# Computed values of effective electron masses, crystals that contain zinc

Listed below are the effective electron masses of 9 crystals that contain zinc, as calculated with GLLB-SC in GPAW 26.7.0. All calculations start from structures relaxed beforehand with PBE. The mean atomic mass is taken from the formula of each crystal rather than from the calculations.

```json
[
  {"crystal": "Zn7HgSe4S4", "structure": "Pm", "electron mass (mₑ)": 0.140, "mean atomic mass (u)": 69},
  {"crystal": "Zn4TeSe2S", "structure": "Ama2", "electron mass (mₑ)": 0.128, "mean atomic mass (u)": 72},
  {"crystal": "MgZnO2", "structure": "P3m1", "electron mass (mₑ)": 0.328, "mean atomic mass (u)": 30},
  {"crystal": "Zn8Te3Se3S2", "structure": "Pm", "electron mass (mₑ)": 0.124, "mean atomic mass (u)": 75},
  {"crystal": "ZnAl2O4", "structure": "spinel", "electron mass (mₑ)": 0.392, "mean atomic mass (u)": 26},
  {"crystal": "ZnTe", "structure": "wurtzite", "electron mass (mₑ)": 0.095, "mean atomic mass (u)": 96},
  {"crystal": "ZnCdTe2", "structure": "P3m1", "electron mass (mₑ)": 0.085, "mean atomic mass (u)": 108},
  {"crystal": "MgZn2Cd3Hg2Te8", "structure": "C2", "electron mass (mₑ)": 0.072, "mean atomic mass (u)": 120},
  {"crystal": "Zn2Cd2TeSe3", "structure": "Pmm2", "electron mass (mₑ)": 0.090, "mean atomic mass (u)": 90}
]
```

Of all crystals here, MgZn2Cd3Hg2Te8 comes out with the smallest effective electron mass, 0.072 mₑ. At the other end is ZnAl2O4, with 0.392 mₑ. In most cases, the crystal with the larger effective electron mass has the lower mean atomic mass. An exception: ZnTe has an effective electron mass of 0.095 mₑ and Zn2Cd2TeSe3 one of 0.090 mₑ, so the effective electron mass of ZnTe is larger. Even so, the mean atomic mass of ZnTe (96 u) is higher than that of Zn2Cd2TeSe3 (90 u).